What follows is a table of 13 crystals of space group P-3m1 together with their volume per atom and density. The values are not measured but calculated, using PET-MAD-S 1.6 as implemented in UPET. The column of mean atomic masses is derived from the formulae and does not depend on the calculations.

```
crystal      mean atomic mass (u)  volume per atom (Å³)  density (g/cm³)
Mg2ZnO3                      27.0                  9.45            4.744
Na3I2Cl                      59.7                 29.16            3.399
ScInF6                       34.2                 12.43            4.572
SiC5                         14.7                  7.16            3.406
Ni2Pd7Sn2Sb                 101.8                 15.49           10.910
SrCd2P2                      74.9                 23.98            5.186
ZnCu3Pd2                     78.1                 13.05            9.947
Cu2Pt                       107.4                 13.05           13.670
In3Ni2                       92.4                 17.49            8.768
Zr2NbN3                      52.9                 11.72            7.497
Zr4Mo2BN                     72.7                 16.54            7.299
RbLi2Au3                    115.0                 23.27            8.211
NiCuSb2                      91.4                 18.21            8.338
```

Of the crystals listed, Cu2Pt has the highest density, 13.670 g/cm³, and Na3I2Cl the lowest, at 3.399 g/cm³. The mean atomic mass broadly follows the density, so that crystals whose density is higher tend to have a mean atomic mass that is higher too.

A departure from this tendency is seen for Mg2ZnO3 and Na3I2Cl. Of the two, Mg2ZnO3 has the higher density, 4.744 g/cm³ compared with 3.399 g/cm³, whereas its mean atomic mass, 27.0 u, is lower than the 59.7 u of Na3I2Cl. The comparison between Na3I2Cl and Mg2ZnO3 shows that heavier atoms do not by themselves mean a higher density. Each atom in Na3I2Cl occupies 29.16 Å³, in Mg2ZnO3 only 9.45 Å³, and since density is mean atomic mass divided by volume per atom, this larger volume makes Na3I2Cl the less dense of the two. Another departure occurs between ZnCu3Pd2 and RbLi2Au3. Here ZnCu3Pd2 combines the higher density, 9.947 g/cm³ as against 8.211 g/cm³, with a mean atomic mass of 78.1 u that is lower than that of RbLi2Au3 (115.0 u). Density is the ratio of mean atomic mass to volume per atom, and in the comparison of RbLi2Au3 with ZnCu3Pd2 the denominator decides the matter. Each atom of RbLi2Au3 occupies 23.27 Å³, against 13.05 Å³ in ZnCu3Pd2, which more than offsets the greater mass of the atoms of RbLi2Au3. Although the density of Na3I2Cl (3.399 g/cm³) is close to that of SiC5 (3.406 g/cm³), the two are clearly apart in mean atomic mass, with 59.7 u against 14.7 u. Among the 3 crystals that contain copper, the density is 10.652 g/cm³ on average, while the remaining crystals give a mean of 6.399 g/cm³.